With PET-OMat-S in UPET, the density, formation energy and mean nearest-neighbour distance were calculated for 9 crystals that contain strontium. The results are listed in the table. Unlike the other columns, the mean atomic mass is taken from the formula. No calculation is needed for it.

| crystal | structure | density (g/cm³) | formation energy (eV/atom) | mean nearest-neighbour distance (Å) | mean atomic mass (u) |
|---|---|---|---|---|---|
| Sr2MnReBi4 | I-4m2 | 9.05 | -0.069 | 3.0434 | 156.54 |
| BaSrIn4As4 | P-3m1 | 5.39 | -0.607 | 2.8587 | 98.39 |
| SrNiAgAs2 | I-4m2 | 6.68 | -0.464 | 2.7138 | 80.81 |
| SrTiMnSe4 | Imma | 4.55 | -1.018 | 2.6090 | 72.33 |
| Sr2CdWS6 | I4/m | 4.72 | -0.987 | 2.5468 | 66.39 |
| Sr2Zr2P3Cl3 | Amm2 | 3.66 | -1.425 | 2.6829 | 55.70 |
| SrZn2N2 | P2/m | 5.34 | -0.110 | 2.1100 | 49.28 |
| Sr4H4BrCl3 | I4mm | 3.63 | -1.610 | 2.7100 | 45.06 |
| SrH2 | fluorite | 2.94 | -0.547 | 2.5433 | 29.88 |

On the whole, the mean nearest-neighbour distance is larger in crystals whose mean atomic mass is higher. The trend is not without exceptions. Sr2CdWS6 is an exception. Its mean atomic mass is higher than that of Sr4H4BrCl3 (66.39 u against 45.06 u). Yet its mean nearest-neighbour distance, 2.5468 Å, is smaller than that of Sr4H4BrCl3, 2.7100 Å.